**Computed band gap and electron affinity of films that contain antimony**

Below are band gap and electron affinity of 6 films that contain antimony. They come from WC calculations run in SIESTA 5.4.2. All structures come from an earlier relaxation with r2SCAN.

| crystal | crystal structure | film | band gap (eV) | electron affinity (eV) |
|---|---|---|---|---|
| Ge2Sb2Te5(010) | Cm | 12.0 Å | 0.5 | 4.01 |
| In5Sb2AsP2(11-20) | R3m | 8.7 Å | 1.0 | 3.84 |
| AlIn2SbAs2(100) | Imm2 | 8.5 Å | 1.0 | 3.79 |
| Al2GaSb3(11-20) | P3m1 | 4.3 Å | 1.4 | 3.55 |
| In3SbAsP(010) | Cm | 4.4 Å | 1.6 | 3.44 |
| Sr2GaSbO6(100) | I4/m | 5.5 Å | 2.0 | 2.99 |

For the band gap, Ge2Sb2Te5(010) marks the low end of the table and Sr2GaSbO6(100) the high end. Crystals with a larger band gap mostly have a smaller electron affinity.